**On the elastic constant C44, elastic constant C12 and volume per atom of crystals of space group Pm-3m that contain selenium**

Calculations with PET-MAD-S 1.6 in UPET 0.3.1 gave the elastic constant C44, elastic constant C12 and volume per atom of 8 crystals of space group Pm-3m that contain selenium, which are collected in the table below.

```
crystal    C44 (GPa)  C12 (GPa)  volume per atom (Å³)
Sr3GeSe4       22.34      15.62                  29.1
Se              9.74      48.81                  22.3
GePb3Se4       14.38      15.35                  28.1
Y4PSe3         15.74      18.65                  23.6
Ca3GeSe4       25.61      18.49                  25.5
Ba3GeSe4       16.24      15.43                  33.7
SnPb3SeS3      15.85      18.30                  27.0
Li3TlSe3       16.72      18.31                  24.5
```

Of the crystals in the table, Se had the highest elastic constant C12, at 48.81 GPa, and GePb3Se4 the lowest, at 15.35 GPa. A lower elastic constant C12 was usually found in the crystals whose volume per atom was larger.

This tendency did not hold for Sr3GeSe4 and GePb3Se4. Although Sr3GeSe4 had the larger volume per atom (29.1 Å³ against 28.1 Å³), its elastic constant C12 of 15.62 GPa was higher than the 15.35 GPa of GePb3Se4. The elastic constant C12 decreased steadily along the series Ca3GeSe4 18.49 GPa, Sr3GeSe4 15.62 GPa, Ba3GeSe4 15.43 GPa, in which a single element was replaced by the one below it in the same group.